# Calculated maximum gap near the Fermi level and maximum shift of a host atom for point defects in crystals that contain thallium

What follows is a table of maximum gap near the Fermi level and maximum shift of a host atom for 8 point defects in crystals that contain thallium, computed with r2SCAN in the unnamed plane-wave code.

| crystal | crystal structure | defect | max. gap near the Fermi level (eV) | max. shift of a host atom (Å) |
|---|---|---|---|---|
| Cs4TlCl5 | I4 | Tl interstitial, cell of 41 atoms | 2.4 | 1.54 |
| TlGeI3 | Cmcm | I vacancy (site 2 of 2), cell of 29 atoms | 1.7 | 0.29 |
| CsKTl2O2 | P-1 | K vacancy, cell of 35 atoms | 1.7 | 0.29 |
| Tl2O | – | Tl vacancy, sheet, cell of 35 atoms | 1.2 | 0.22 |
| RbTlTe | Pnma | Tl interstitial, cell of 25 atoms | 1.0 | 0.43 |
| Tl3AsSe2S | Cm | Li interstitial, cell of 29 atoms | 0.9 | 1.08 |
| Tl2HgSiTe4 | I-42m | Si vacancy, cell of 31 atoms | 0.8 | 0.93 |
| Tl3AsSe3 | R3m | As-on-Tl antisite, cell of 28 atoms | 0.5 | 0.35 |

Comparing maximum gap near the Fermi level with maximum shift of a host atom across the table, I don't see a clear pattern. Of all entries, the Tl interstitial in Cs4TlCl5 shows the largest maximum gap near the Fermi level, 2.4 eV, and the As-on-Tl antisite in Tl3AsSe3 the smallest, 0.5 eV.